# Results for crystals that contain iron: longitudinal speed of sound, minimum optical phonon frequency and transverse speed of sound

The table lists the longitudinal speed of sound, minimum optical phonon frequency and transverse speed of sound of 12 crystals that contain iron, calculated with rigid-ion Morse in LAMMPS 22 Jul 2025. Unlike the other columns, the mean atomic mass follows from the formula alone.

```
crystal    structure  longitudinal speed of sound (km/s)  min. optical phonon at Γ (cm⁻¹)  transverse speed of sound (km/s)  mean atomic mass (u)
BaFe2SnO6         R3                               6.147                            115.5                              3.28                  46.4
BaZrFe2O6         R3                               6.382                            120.5                              3.43                  43.6
BaTiFe2O6         R3                               6.630                            117.9                              3.48                  39.3
Zr2FeCuO6         R3                               6.520                             78.6                              3.55                  39.8
CaZnFe4O8        R3m                               7.304                            148.5                              3.56                  32.6
CaMgFe4O8        R3m                               7.510                            147.8                              3.65                  29.7
SrTiFe2O6         R3                               7.320                            143.3                              3.89                  34.3
CrFe3O6           R3                               8.367                            218.0                              4.56                  31.6
CrFeO3           R32                               8.484                            222.6                              4.61                  31.2
CrFeO3           R3c                               8.488                            223.6                              4.62                  31.2
Cr3FeO6           R3                               8.606                            229.1                              4.68                  30.8
AlFeO3           R32                               9.286                            227.9                              5.09                  26.2
```

The largest and smallest values of transverse speed of sound are found for AlFeO3 (5.09 km/s) and BaFe2SnO6 (3.28 km/s) respectively. Crystals with a higher longitudinal speed of sound tend to have a higher transverse speed of sound as well, though not without exception. One exception is BaTiFe2O6 compared with Zr2FeCuO6. Its longitudinal speed of sound of 6.630 km/s exceeds the 6.520 km/s of Zr2FeCuO6, while its transverse speed of sound of 3.48 km/s is lower than the 3.55 km/s of Zr2FeCuO6. Averaged over the 4 crystals that contain chromium, the transverse speed of sound is 4.62 km/s. For the rest of the table the mean is 3.74 km/s. Whether each of these crystals can actually be made is not shown by such calculations, and some exist only on paper.